### Maximum shift of a host atom and maximum atomic spin moment across point defects in crystals that contain aluminium

Calculations with PBEsol in Quantum ESPRESSO gave the maximum shift of a host atom and maximum atomic spin moment listed here. The table holds 8 point defects in crystals that contain aluminium.

```
crystal     crystal structure                                                                             defect  max. shift of a host atom (Å)  max. spin moment of an atom (μB)
LiAlO2               P4_12_12                                                  Al interstitial, cell of 33 atoms                          2.755                              0.03
AlInO3               P6_3/mmc                                                  In interstitial, cell of 31 atoms                          1.186                              0.09
Al3NO3                   R-3m                                                   N interstitial, cell of 29 atoms                          0.563                              0.31
AlGa2InO6                  R3                                                       In vacancy, cell of 39 atoms                          0.326                              0.41
YScAl4N6                   Cm                                         Al vacancy (site 2 of 2), cell of 35 atoms                          0.325                              0.46
Al3Ga2InN6                 Cm                                         Al vacancy (site 2 of 3), cell of 35 atoms                          0.312                              0.45
AlBN2                    P3m1  B vacancy (site 2 of 2), −2% biaxial strain in the (0001) plane, cell of 31 atoms                          0.283                              0.20
Al4Co3Ir               P4/mmm                                                       Ir vacancy, cell of 31 atoms                          0.114                              0.01
```

Knowing the maximum atomic spin moment of a crystal here does not help to guess its maximum shift of a host atom. For the 4 crystals that contain nitrogen, the mean maximum atomic spin moment comes to 0.35 μB. For all other crystals, it comes to 0.13 μB. The largest maximum atomic spin moment in the table belongs to the Al vacancy in YScAl4N6. The smallest belongs to the Ir vacancy in Al4Co3Ir.